## Calculated mean nearest-neighbour distance, density and density of states near the Fermi level of crystals of space group C2/m that contain molybdenum

This table brings together the mean nearest-neighbour distance, density and density of states near the Fermi level of 10 crystals of space group C2/m that contain molybdenum. The numbers come from calculations with PBEsol in SIESTA. The column with the mean atomic mass needs no calculation, since it follows from the chemical formula.

```
crystal     mean atomic mass (u)  mean nearest-neighbour distance (Å)  density (g/cm³)  DOS within 0.2 eV of the Fermi level (states/eV per atom)
MoP2                       52.63                                2.385            6.083                                                       0.22
HfMo3N4                    65.30                                2.171           10.554                                                       0.37
W2MoSi4Ge2                 80.14                                2.603            9.548                                                       0.12
MoAs2                      81.93                                2.556            8.047                                                       0.37
NiRuMo                     85.24                                2.555           10.789                                                       1.07
Ta4MoC5                    87.98                                2.183           13.474                                                       0.32
ReMo4                     114.00                                2.689           12.398                                                       0.82
Nb2W2Mo                   129.89                                2.716           13.247                                                       0.51
W3Mo2                     148.68                                2.725           15.805                                                       0.53
Pt6WMo2                   171.80                                2.717           19.128                                                       0.55
```

The mean nearest-neighbour distance spans from 2.171 Å for HfMo3N4 up to 2.725 Å for W3Mo2. Crystals with a higher mean atomic mass mostly have a larger mean nearest-neighbour distance as well, though the trend is not strict. An exception to this trend shows up with Ta4MoC5 and W2MoSi4Ge2. Although Ta4MoC5 has the higher mean atomic mass of the two (87.98 u against 80.14 u), its mean nearest-neighbour distance is smaller, at 2.183 Å against 2.603 Å.